Table of mean nearest-neighbour distance, elastic constant C44, longitudinal speed of sound and Young's modulus for crystals that contain gallium

The unnamed code was used with HSE06 to calculate the mean nearest-neighbour distance, elastic constant C44, longitudinal speed of sound and Young's modulus of 12 crystals that contain gallium. The table gives the results.

```
crystal     structure  mean nearest-neighbour distance (Å)  C44 (GPa)  longitudinal speed of sound (km/s)  Young's modulus (GPa)
YGaCO          P6_3mc                                2.055      96.17                               7.187                    250
GaNi5P         P4/mmm                                2.295     107.32                               6.351                    257
ZnGa2SiAs4      I-42m                                2.403      60.77                               5.255                    117
Al4GaCo5       P4/mmm                                2.436     159.76                               7.529                    352
AlGaSe5           I-4                                2.454      18.09                               3.285                     48
Mg2GaAgSe4      I-42m                                2.490      24.97                               4.154                     49
GaPd5P         P4/mmm                                2.501      63.91                               5.160                    185
GaNi4Ge3        Im-3m                                2.519      21.29                               4.557                     57
Ca2GaAgSe4      I-42m                                2.568       6.29                               3.559                     20
GaIn3Sb2P2        R3m                                2.578      26.72                               4.343                     79
Al4GaIr5       P4/mmm                                2.589     132.14                               5.473                    323
LaAlGa          P-6m2                                2.804      57.79                               5.200                    132
```

Crystals with a higher Young's modulus mostly have a higher elastic constant C44 as well. Check GaNi4Ge3 and Mg2GaAgSe4 for yourself. GaNi4Ge3 has the higher Young's modulus (57 GPa, against 49 GPa for Mg2GaAgSe4), yet its elastic constant C44 (21.29 GPa) is lower than that of Mg2GaAgSe4 (24.97 GPa). For Al4GaCo5, the Young's modulus is 352 GPa. No other crystal here reaches that. At the other end stands Ca2GaAgSe4, with 20 GPa. Of the crystals listed, 3 contain selenium. Their Young's modulus averages 39 GPa, against 195 GPa for the others. These calculations do not tell whether each crystal can be made. Some of them are only hypothetical.